### A look at volume per atom and formation energy across crystals that contain germanium

We calculated volume per atom and formation energy for 16 crystals that contain germanium with PBEsol, using Quantum ESPRESSO 7.5, and put the results in the table below.

```
crystal,structure,volume per atom (Å³),formation energy (eV/atom)
Li4GeO4,Cmcm,9.57,-2.0501
ZrGeO4,Pc,10.53,-2.6163
Zr3GeO8,P-43m,10.68,-3.1002
Ni3Pd3Si2Ge,Pm,12.72,-0.5919
Sr2GePbO6,Fm-3m,12.87,-2.0141
Pt6SiGe2,P-6,14.92,-0.4679
HfNiGe,half-Heusler,16.29,-0.7933
LaIr3SiGe,P6_3/mmc,16.97,-0.8034
NbGeSb,P4/nmm,18.68,-0.4137
Si5Ge11,P3m1,21.77,0.0276
Si5GeSn2,Cm,23.51,0.1154
SiGe2Sn,P3m1,24.80,0.0821
GeSb2Se4,I-4m2,25.38,-0.1683
Ge4SnTe5,Cm,27.08,-0.1232
GeSn14C,F-43m,31.10,0.2205
Ge2Pb9C,P3m1,33.78,0.6162
```

The highest formation energy in the table belongs to Ge2Pb9C, at 0.6162 eV/atom, and the lowest to Zr3GeO8, at −3.1002 eV/atom. Roughly speaking, crystals with a higher formation energy tend to have a larger volume per atom too. One exception is Si5GeSn2 against Ge4SnTe5: Si5GeSn2 has the higher formation energy (0.1154 eV/atom versus −0.1232 eV/atom), but its volume per atom is smaller, 23.51 Å³ versus 27.08 Å³. Take the 4 crystals that contain oxygen: mean formation energy −2.4452 eV/atom. The others: mean formation energy −0.1917 eV/atom.